Here we have 9 crystals that contain cobalt, and for each one the maximum atomic spin moment, degree of spin polarisation near the Fermi level and density of states near the Fermi level were calculated with MS2, using GPAW. The geometries used here come from an earlier relaxation with PBE.

```
crystal       structure  max. spin moment of an atom (μB)  degree of spin polarisation (%)  DOS within 0.2 eV of the Fermi level (states/eV per atom)
Al2CoCu          P4/mmm                             0.763                            10.35                                                        0.3
CoCu               R-3m                             1.814                            32.36                                                        0.5
FeCo          CsCl type                             2.974                            35.12                                                        0.5
Ti3Co3Si2Ge         P-6                             0.295                            13.58                                                        0.6
Co2AgIr          P4/mmm                             2.088                            45.56                                                        0.7
Co2Cu         CdI2 type                             1.744                            57.23                                                        0.8
CoW3         Cu3Au type                             1.367                            15.78                                                        0.8
Ti2AlCo          P4/mmm                             1.079                            12.61                                                        0.9
CoO           rock salt                             2.398                            71.76                                                        2.2
```

If you run down the column, FeCo has the largest maximum atomic spin moment at 2.974 μB, and Ti3Co3Si2Ge has the smallest at 0.295 μB. The degree of spin polarisation near the Fermi level and the maximum atomic spin moment go the same way on the whole, in that the higher the one, the larger the other, as a rule rather than without fail. The tendency does not hold for every pair. Co2Cu has the higher degree of spin polarisation near the Fermi level (57.23 % against 35.12 % for FeCo), yet its maximum atomic spin moment of 1.744 μB is smaller than that of FeCo, at 2.974 μB.